For 12 films with (0001) faces, the minimum direct gap and ionisation energy below were computed with HSE06 using VASP. All structures had been relaxed with PBEsol first.

\begin{tabular}{lrrrr}
\hline
crystal & crystal structure & film & minimum direct gap (eV) & ionisation energy (eV) \\
\hline
Al2O3(0001) & R-3c & 13.0 Å & 6.5 & 7.89 \\
LaCl3(0001) & P6\_3/m & 6.5 Å & 5.5 & 7.67 \\
SiO2(0001) & P3\_221 & 9.1 Å & 5.4 & 9.60 \\
GeO2(0001) & P3\_221 & 9.5 Å & 5.2 & 9.57 \\
Si3N4(0001) & P6\_3/m & 7.3 Å & 3.2 & 6.64 \\
SnO2(0001) & P3\_221 & 6.3 Å & 2.9 & 9.01 \\
Mg3P2(0001) & P-3m1 & 13.0 Å & 2.6 & 4.26 \\
Ba9Al2GaN9(0001) & – & 8 Å, Al at the surface & 1.5 & 3.35 \\
Li3Bi(0001) & P6\_3/mmc & 16.9 Å & 1.4 & 3.26 \\
Sn3N4(0001) & P6\_3/m & 6.9 Å & 1.0 & 5.85 \\
Ge4F(0001) & – & 13 Å, H-capped, F at the surface & 0.8 & 7.46 \\
Na3Bi(0001) & P6\_3/mmc & 14.4 Å & 0.5 & 3.10 \\
\hline
\end{tabular}

The minimum direct gap ranges from 0.5 eV for Na3Bi(0001) to 6.5 eV for Al2O3(0001). Where the ionisation energy is higher, the minimum direct gap tends to be larger too.

Ge4F(0001) goes against this: its ionisation energy is higher than that of Mg3P2(0001) (7.46 eV against 4.26 eV), yet its minimum direct gap is smaller (0.8 eV against 2.6 eV). The 4 crystals that contain oxygen have a mean minimum direct gap of 5.0 eV, the others one of 2.1 eV.